Computed Young's modulus, elastic constant C12 and elastic constant C13 for crystals that contain nitrogen

The following 17 crystals that contain nitrogen are shown with Young's modulus, elastic constant C12 and elastic constant C13. The calculations used MACE-MPA-0 and were run in MACE.

| crystal | structure | Young's modulus (GPa) | C12 (GPa) | C13 (GPa) |
|---|---|---|---|---|
| Cs2INO8 | I-4m2 | 12.74 | 6.63 | 6.8 |
| ScAlAsN | P3m1 | 49.76 | 91.95 | 62.6 |
| MgGeSbN | P3m1 | 63.00 | 39.49 | 21.9 |
| ZrMoSiN | R3m | 95.34 | 91.77 | 86.7 |
| MgGeN2 | P-6m2 | 171.10 | 151.65 | 82.7 |
| MgZr2N3Cl | P4/mmm | 182.62 | 73.16 | 45.1 |
| AlB3P2N2 | R3m | 192.45 | 161.85 | 93.4 |
| AlWN2 | P3m1 | 199.20 | 194.89 | 169.6 |
| HfNb2V3N6 | P3m1 | 221.16 | 199.60 | 239.2 |
| ZnSiN2 | P3m1 | 222.33 | 105.14 | 76.1 |
| AlIn4N5 | R-3m | 249.60 | 139.35 | 101.3 |
| TiSi5N8 | I-4 | 262.72 | 190.44 | 185.0 |
| Hf3CN | R32 | 269.44 | 152.53 | 135.1 |
| Ta2N | P-31m | 285.13 | 228.25 | 247.9 |
| TiNbCr2N2 | P4mm | 327.71 | 210.67 | 115.8 |
| Si3N4 | P31c | 335.27 | 135.12 | 120.6 |
| Ti2Mo2CN3 | P3m1 | 339.99 | 211.62 | 216.2 |

Crystals with a higher Young's modulus mostly have a higher elastic constant C13 too. TiNbCr2N2 and HfNb2V3N6 go against this. The Young's modulus of TiNbCr2N2 is higher, 327.71 GPa against 221.16 GPa. Yet its elastic constant C13 is lower, 115.8 GPa against 239.2 GPa.

HfNb2V3N6 and ZnSiN2 have nearly the same Young's modulus, 221.16 GPa and 222.33 GPa. Their elastic constant C13 differs clearly, 239.2 GPa against 76.1 GPa. Of these crystals, 3 contain titanium. Their mean Young's modulus is 310.14 GPa, against 182.08 GPa for the others. The Young's modulus ranges from 12.74 GPa for Cs2INO8 to 339.99 GPa for Ti2Mo2CN3.